We report shear modulus, elastic constant C11, longitudinal speed of sound and Fermi velocity of 7 crystals of space group F-43m that contain cobalt, all computed with PBEsol using the unnamed plane-wave code.

```json
[
  {"crystal": "MnCoRhGe", "shear modulus (GPa)": 80.14, "C11 (GPa)": 285.6, "longitudinal speed of sound (km/s)": 5.823, "mean Fermi velocity (×10⁵ m/s)": 5.889},
  {"crystal": "MnCoIrGe", "shear modulus (GPa)": 75.26, "C11 (GPa)": 291.4, "longitudinal speed of sound (km/s)": 5.208, "mean Fermi velocity (×10⁵ m/s)": 5.828},
  {"crystal": "Fe2CoSn", "shear modulus (GPa)": 68.92, "C11 (GPa)": 230.6, "longitudinal speed of sound (km/s)": 5.435, "mean Fermi velocity (×10⁵ m/s)": 3.390},
  {"crystal": "FeCoRuSi", "shear modulus (GPa)": 101.03, "C11 (GPa)": 344.6, "longitudinal speed of sound (km/s)": 6.623, "mean Fermi velocity (×10⁵ m/s)": 3.097},
  {"crystal": "CrCoRuSi", "shear modulus (GPa)": 79.22, "C11 (GPa)": 309.2, "longitudinal speed of sound (km/s)": 6.579, "mean Fermi velocity (×10⁵ m/s)": 1.978},
  {"crystal": "MnCoRuSi", "shear modulus (GPa)": 109.01, "C11 (GPa)": 359.2, "longitudinal speed of sound (km/s)": 6.826, "mean Fermi velocity (×10⁵ m/s)": 1.766},
  {"crystal": "NbMnInCo", "shear modulus (GPa)": 91.43, "C11 (GPa)": 312.5, "longitudinal speed of sound (km/s)": 5.864, "mean Fermi velocity (×10⁵ m/s)": 1.596}
]
```

Extremes of shear modulus: MnCoRuSi at 109.01 GPa and Fe2CoSn at 68.92 GPa. Crystals with a higher elastic constant C11 mostly have a higher shear modulus as well. MnCoIrGe and MnCoRhGe run against this trend. The elastic constant C11 of MnCoIrGe is higher (291.4 GPa against 285.6 GPa), but its shear modulus is lower (75.26 GPa against 80.14 GPa).